### Band gaps of crystals that contain cadmium

Here are 8 crystals that contain cadmium. Their band gaps were calculated with PBE in PySCF. Geometries come from an earlier relaxation with PBEsol. Only the mean atomic mass is not a calculated value. It follows from the formula. PBE usually underestimates band gaps compared with measurement.

| crystal | structure | band gap (eV) | mean atomic mass (u) |
|---|---|---|---|
| CdZnS2 | P3m1 | 1.421 | 60.48 |
| CdSnPbTe2Se | Cm | 0.000 | 128.75 |
| CdSnO3 | R-3 | 1.073 | 55.82 |
| CdAgSb | half-Heusler | 0.000 | 114.01 |
| ZnCdSeS | Pmm2 | 0.997 | 72.21 |
| CdS | rock salt | 0.206 | 72.23 |
| NdCd | CsCl type | 0.000 | 128.32 |
| ZrCdO3 | R32 | 2.524 | 50.33 |

A larger band gap usually goes with a lower mean atomic mass. Compare CdZnS2 and CdSnO3: the band gap of CdZnS2 is larger (1.421 eV against 1.073 eV), while its mean atomic mass is higher (60.48 u against 55.82 u).